This table contains 16 crystals of space group P3m1 that contain nitrogen. Their minimum direct gap and effective hole mass were computed in VASP 6.6.1 with PBEsol.

| crystal | minimum direct gap (eV) | hole mass (mₑ) |
|---|---|---|
| YAl3In2N6 | 1.592 | 0.63 |
| Sc3GaIn4N8 | 0.848 | 0.48 |
| Sc4AlBN6 | 2.185 | 2.32 |
| Sc6AlGaN8 | 1.119 | 0.36 |
| Y2ScAl3N6 | 2.467 | 3.14 |
| LuCuIN | 1.290 | 0.51 |
| YGa3In2N6 | 0.559 | 0.36 |
| Ga2B2PN3 | 0.791 | 0.40 |
| Al4GaBN6 | 3.503 | 0.84 |
| YGa2N3 | 1.438 | 1.02 |
| YAlIn2N4 | 0.783 | 0.66 |
| LuAl3N4 | 2.868 | 0.95 |
| ScAl2Ga3N6 | 2.617 | 0.82 |
| Y3Ga2InN6 | 0.927 | 0.65 |
| MgGeAsN | 0.979 | 0.18 |
| ScAl3In2N6 | 0.754 | 0.58 |

The minimum direct gap ranges from 0.559 eV for YGa3In2N6 to 3.503 eV for Al4GaBN6. Where the minimum direct gap is larger, the effective hole mass is mostly larger too. An exception is found in Sc6AlGaN8 and YAlIn2N4: the minimum direct gap of Sc6AlGaN8 is larger (1.119 eV against 0.783 eV), yet its effective hole mass is smaller (0.36 mₑ against 0.66 mₑ).